Calculated densities of states near the Fermi level for crystals that contain tin

Below you find the densities of states near the Fermi level for 19 crystals that contain tin. The numbers are calculated values. We used LDA in GPAW 26.7.0. The structures used here come from an earlier relaxation with r2SCAN. Mean atomic mass comes straight from the chemical formula, not from the calculations.

\begin{tabular}{lrrr}
\hline
crystal & structure & mean atomic mass (u) & DOS within 0.2 eV of the Fermi level (states/eV per atom) \\
\hline
V4Ge5Sn & I-4 & 69 & 0.95 \\
NiCu2SnS4 & I-4 & 54 & 0.73 \\
Co3PtSi2Sn2 & Pm & 83 & 0.57 \\
Ni2CuSn & F-43m & 75 & 0.55 \\
Ni3Cu3Sn2 & Pmm2 & 76 & 0.51 \\
InAgAu2Sn4 & P2/m & 136 & 0.44 \\
Ni3Sn2Sb2 & C2/m & 94 & 0.42 \\
CuSnSb & Pmn2\_1 & 101 & 0.41 \\
GeSn & Fmmm & 96 & 0.39 \\
PdPtSn8 & C222 & 125 & 0.38 \\
In2CuAu4Sn & Pmm2 & 150 & 0.34 \\
CuAgAu2Sn2 & Immm & 134 & 0.34 \\
Ag3Au3Sn2 & P-6m2 & 144 & 0.29 \\
Au2HgSnTe2S2 & Fmm2 & 129 & 0.15 \\
MgCu4Sn & F-43m & 66 & 0.15 \\
Na2SnPbO4 & P-6m2 & 54 & 0.10 \\
SiGe2Sn3 & Cm & 88 & 0.07 \\
GeSn & wurtzite & 96 & 0.05 \\
Si5Sn2Pb & P-42m & 73 & 0.02 \\
\hline
\end{tabular}

In this table, the mean atomic mass and the density of states near the Fermi level show no clear relation. The highest density of states near the Fermi level belongs to V4Ge5Sn (0.95 states/eV per atom). The lowest density of states near the Fermi level belongs to Si5Sn2Pb (0.02 states/eV per atom).